**Properties of point defects in crystals that contain scandium: distance to the site's neighbours, change in volume per atom and density of states near the Fermi level**

Listed here are distance to the site's neighbours, change in volume per atom and density of states near the Fermi level for 9 point defects in crystals that contain scandium. The values were obtained from calculations with PBEsol in VASP 6.6.1.

```
crystal  crystal structure                      defect  mean distance to neighbours (Å)  change in volume (%)  DOS within 0.4 eV of the Fermi level (states/eV per atom)
Sc2Al             P6_3/mmc                    8.33% In                            3.102                  0.66                                                      1.119
ScHf5                P-62m  Ta-doped, cell of 36 atoms                            3.097                 −0.65                                                      0.862
Sc3In           Cu3Au type  Zn-doped, cell of 32 atoms                            3.097                 −0.97                                                      1.406
ScTe              P6_3/mmc                      25% Cl                            2.792                 −5.12                                                      0.781
ScCo2Sn            Heusler  Lu-doped, cell of 32 atoms                            2.691                  0.87                                                      0.558
ScS              rock salt  Se-doped, cell of 32 atoms                            2.689                  0.98                                                      0.533
ScNbSi4             I4/mmm   W-doped, cell of 24 atoms                            2.628                 −0.90                                                      0.548
YSc6N7                R-3m                     14.3% O                            2.292                 −0.38                                                      0.136
ScRh3B               Pm-3m                       25% C                            2.007                 −0.47                                                      0.490
```

Crystals with a higher density of states near the Fermi level mostly have a larger distance to the site's neighbours as well. One exception is given by Zn-doped Sc3In and Sc2Al with 8.33% In, with values of density of states near the Fermi level of 1.406 states/eV per atom and 1.119 states/eV per atom and values of distance to the site's neighbours of 3.097 Å and 3.102 Å. Here the crystal with the higher density of states near the Fermi level, Zn-doped Sc3In, has the smaller distance to the site's neighbours.